**Data set of sheets that contain platinum: band gap and mean nearest-neighbour distance**

Here you will find 14 sheets that contain platinum, each with its band gap and mean nearest-neighbour distance. None of these values are measured. They come from rev-vdW-DF2 calculations run in CP2K 2026.2.

| crystal | form | band gap (eV) | mean nearest-neighbour distance (Å) |
|---|---|---|---|
| PtS | single layer | 0.0 | 2.3334 |
| PtSe | single layer | 0.0 | 2.4686 |
| PtTe | 2 layers | 0.0 | 2.6561 |
| PtMoTe3Se | single layer | 0.0 | 2.6637 |
| ZrPtP2F2 | single layer | 0.0 | 2.1573 |
| PtSnSe2S2 | 2 layers | 0.8 | 2.4991 |
| Pt2Sn2Se7S | single layer | 0.8 | 2.5451 |
| PtSnSe3S | single layer | 0.8 | 2.5231 |
| PtSnSe4 | single layer | 0.8 | 2.5833 |
| Pt2Sn2Se3S5 | single layer | 0.9 | 2.4882 |
| Pt3TeSe4S | single layer | 1.0 | 2.5116 |
| Pt3Te2Se4 | single layer | 1.0 | 2.5752 |
| PtS2 | turned 180°, S over a deeper S | 1.1 | 2.4011 |
| Pt3Se4S2 | single layer | 1.4 | 2.4720 |

Sorting by band gap does not put the crystals in any recognisable order of mean nearest-neighbour distance. The largest mean nearest-neighbour distance here is that of PtMoTe3Se, 2.6637 Å, and the smallest is that of ZrPtP2F2, 2.1573 Å.